For 14 films with (010) faces I calculated the surface energy and mean nearest-neighbour distance with EAM, using LAMMPS, and collected the results in the table below.

| crystal | crystal structure | film | surface energy (J/m²) | mean nearest-neighbour distance (Å) |
|---|---|---|---|---|
| AgAu3(010) | C2/m | 8.6 Å | 1.136 | 2.733 |
| Fe4Ni(010) | Fmmm | 4.0 Å | 1.618 | 2.439 |
| TiTa(010) | Cmmm | 18.6 Å | 1.651 | 2.818 |
| Fe3CoNiPd(010) | Cm | 5.4 Å | 1.725 | 2.482 |
| TiMo2(010) | Fmmm | 4.6 Å | 1.905 | 2.725 |
| Fe2CoNi(010) | Cm | 6.3 Å | 1.934 | 2.465 |
| ZrNi(010) | Cmcm | 5.0 Å | 2.036 | 2.649 |
| TaMo(010) | Cmmm | 13.8 Å | 2.153 | 2.754 |
| TaWMo(010) | Amm2 | 9.0 Å | 2.249 | 2.739 |
| TaW(010) | Cmmm | 18.5 Å | 2.262 | 2.773 |
| Ta2W3(010) | Fmmm | 9.1 Å | 2.296 | 2.750 |
| W3Mo(010) | Immm | 4.5 Å | 2.445 | 2.694 |
| TaW6(010) | Fmmm | 6.7 Å | 2.470 | 2.732 |
| W4Mo(010) | Fmmm | 6.8 Å | 2.487 | 2.718 |

There is no clear trend linking mean nearest-neighbour distance and surface energy among the entries here. If you sort by surface energy, W4Mo(010) comes out on top with 2.487 J/m² and AgAu3(010) at the bottom with 1.136 J/m². Compare TiMo2(010) and TaW6(010). Their mean nearest-neighbour distance is almost equal, 2.725 Å and 2.732 Å, while the surface energy is 1.905 J/m² for TiMo2(010) and 2.470 J/m² for TaW6(010).